# Table of effective electron mass and elastic constant C44: crystals that contain antimony

The effective electron mass and elastic constant C44 of 10 crystals that contain antimony were computed with SIESTA 5.4.2, using PBEsol, and are shown in the following table.

| crystal | structure | electron mass (mₑ) | C44 (GPa) |
|---|---|---|---|
| Al2SbAs | P3m1 | 0.101 | 27 |
| Al4SbAs3 | P-43m | 0.139 | 47 |
| Li2TaSbO6 | R3 | 0.685 | 118 |
| LiZnSb | half-Heusler | 0.061 | 42 |
| LiSbTe2 | R-3m | 0.141 | 27 |
| AlGaSbAs | P3m1 | 0.095 | 27 |
| TaFeSb | half-Heusler | 0.327 | 82 |
| RbLi2Sb | Heusler | 0.392 | 8 |
| AlGa2Sb3 | I-4m2 | 0.028 | 38 |
| Na3Sb | P6_3/mmc | 0.070 | 9 |

The largest effective electron mass in the table belongs to Li2TaSbO6, at 0.685 mₑ. The smallest belongs to AlGa2Sb3, at 0.028 mₑ. For this set of crystals, the effective electron mass and the elastic constant C44 appear to vary independently of each other. If we separate the 4 crystals that contain lithium from the rest, their mean effective electron mass is 0.320 mₑ, against 0.127 mₑ for the rest.